The table gives elastic constant C44 and elastic constant C11 for 11 crystals that contain hafnium, calculated with SevenNet-l3i5 in SevenNet 0.13.0.

\begin{tabular}{lrrr}
\hline
crystal & structure & C44 (GPa) & C11 (GPa) \\
\hline
Sr3HfSnO7 & I4mm & 63.8 & 256 \\
Hf3Mo3Si2C4 & P-3m1 & 120.9 & 322 \\
ZrHfWN3 & P3m1 & 90.9 & 416 \\
ZrHfAl4C5 & R3m & 117.4 & 351 \\
Hf2TiC3 & P-3m1 & 188.5 & 477 \\
Hf2CuPt & P4/mmm & 46.4 & 179 \\
HfCoSi & half-Heusler & 49.8 & 209 \\
HfH2 & I4/mmm & 41.5 & 238 \\
HfTiCN & P3m1 & 94.4 & 438 \\
HfTa3C2N2 & P3m1 & 70.1 & 394 \\
HfCoNiSi2 & I-4m2 & 62.4 & 236 \\
\hline
\end{tabular}

The tendency is for the elastic constant C44 to be higher in crystals whose elastic constant C11 is higher. ZrHfWN3 goes against this. Its elastic constant C11 is higher than that of Hf3Mo3Si2C4 (416 GPa against 322 GPa), yet its elastic constant C44 is lower (90.9 GPa against 120.9 GPa). Mean elastic constant C44: 118.3 GPa for the 5 crystals that contain carbon, 59.1 GPa for the rest.